Calculated formation energy, lattice parameter a, minimum optical phonon frequency and maximum zone-centre phonon frequency without LO shift of crystals of space group P4/mmm that contain oxygen

What follows is a table of 12 crystals of space group P4/mmm that contain oxygen. The formation energy, lattice parameter a, minimum optical phonon frequency and maximum zone-centre phonon frequency without LO shift given for each were calculated in SevenNet with SevenNet-0+D3(BJ).

| crystal | formation energy (eV/atom) | a (Å) | min. optical phonon at Γ (cm⁻¹) | max. phonon at Γ, no LO shift (cm⁻¹) |
|---|---|---|---|---|
| BaSc2ZrO6 | -3.0186 | 3.99 | -299.52 | 830.00 |
| SrSc2ZrO6 | -2.9920 | 3.95 | -296.92 | 816.31 |
| CaSc2ZrO6 | -2.9247 | 3.92 | -292.66 | 810.20 |
| MgSc2ZrO6 | -2.6235 | 3.88 | -277.50 | 803.36 |
| Sc2ZrPbO6 | -2.6178 | 3.93 | -277.18 | 852.31 |
| LiSn2BiO6 | -1.5085 | 4.03 | -253.00 | 811.89 |
| CaHf2PbO6 | -3.0054 | 5.81 | -194.63 | 842.90 |
| ScTaPb2O6 | -2.4241 | 4.06 | -142.95 | 755.91 |
| SrCaHf2O6 | -3.4260 | 4.10 | -126.64 | 817.89 |
| Ca2HfSnO6 | -2.8103 | 4.07 | -126.59 | 821.73 |
| BaSrHf2O6 | -3.5040 | 4.15 | 43.56 | 766.96 |
| Ba2TaAlO6 | -3.0834 | 4.02 | 99.45 | 689.54 |

Of all the crystals in the table, CaHf2PbO6 has the largest lattice parameter a, 5.81 Å, and MgSc2ZrO6 the smallest, 3.88 Å. On the whole, the lattice parameter a is larger where the minimum optical phonon frequency is higher. This is a tendency, not a strict law. The tendency does not hold for Ba2TaAlO6 and CaHf2PbO6. Here the crystal with the higher minimum optical phonon frequency, Ba2TaAlO6 (99.45 cm⁻¹ against -194.63 cm⁻¹), has the smaller lattice parameter a: 4.02 Å against 5.81 Å. The 3 crystals that contain lead have a mean lattice parameter a of 4.60 Å, the others one of 4.01 Å. Consider the series MgSc2ZrO6 3.88 Å, CaSc2ZrO6 3.92 Å, SrSc2ZrO6 3.95 Å, BaSc2ZrO6 3.99 Å. One element is replaced by the next one down its group, and each time the lattice parameter a increases. Where a frequency in the table carries a minus sign, the frequency is in fact imaginary. This indicates that the crystal is not stable in the structure used for the calculation. Calculations of this kind do not show whether all of these crystals can be made, and some of them exist only on paper.